Calculated values of distance to the site's neighbours and density of states near the Fermi level across point defects in crystals that contain titanium

For 19 point defects in crystals that contain titanium, we calculated the distance to the site's neighbours and density of states near the Fermi level with r2SCAN+D3(BJ)-ATM, using the unnamed code, and the results are collected in the table below.

| crystal | crystal structure | defect | mean distance to neighbours (Å) | DOS within 0.4 eV of the Fermi level (states/eV per atom) |
|---|---|---|---|---|
| TiB2 | P6/mmm | Sc-doped, cell of 24 atoms | 2.4090 | 0.121 |
| Ti2GaC | P6_3/mmc | N-doped, cell of 32 atoms | 2.0864 | 0.347 |
| Ti3IrSi4 | Pm | 6.25% Bi | 2.8829 | 0.523 |
| HfTi4N5 | R-3m | 5% S | 2.3752 | 0.383 |
| TiAu2 | I4/mmm | Zn-doped, cell of 27 atoms | 2.7965 | 0.523 |
| Ti2Pd | I4/mmm | 11.1% Pt | 2.7200 | 0.673 |
| HfTiSi2Ge2 | F222 | 12.5% Sc | 2.7801 | 0.322 |
| Ti3Ta3Al2C4 | P3m1 | 8.33% Ag | 2.4936 | 0.334 |
| TiAl3 | I4/mmm | 12.5% V | 2.7639 | 0.361 |
| TiN | rock salt | Si-doped, cell of 54 atoms | 1.9436 | 0.387 |
| TiSe2 | CdI2 type | Cd-doped, cell of 27 atoms | 2.7307 | 0.291 |
| TiTe2 | CdI2 type | Zr-doped, cell of 27 atoms | 2.8619 | 0.445 |
| Ti2CN | C2/m | 12.5% O | 2.2014 | 0.316 |
| ScTi3N4 | R-3m | 8.33% Nb | 2.1661 | 0.351 |
| Ti5C2N3 | C2/m | P-doped, cell of 30 atoms | 2.3015 | 0.338 |
| Hf4Ti3N7 | R-3m | 3.57% O | 2.2807 | 0.338 |
| TiTaCN | R3m | Nb-doped, cell of 28 atoms | 2.2155 | 0.314 |
| ZrHfTiN3 | P3m1 | 11.1% Sc | 2.2462 | 0.325 |
| Ti2N | I4_1/amd | 25% V | 1.9922 | 0.526 |

The values of the density of states near the Fermi level span from 0.121 states/eV per atom, found for Sc-doped TiB2, to 0.673 states/eV per atom, found for Ti2Pd with 11.1% Pt. Within this table, the density of states near the Fermi level and the distance to the site's neighbours show no clear relation to each other. Ti3IrSi4 with 6.25% Bi and Ti2N with 25% V have nearly the same density of states near the Fermi level (0.523 states/eV per atom and 0.526 states/eV per atom), but their distance to the site's neighbours differs clearly, at 2.8829 Å and 1.9922 Å.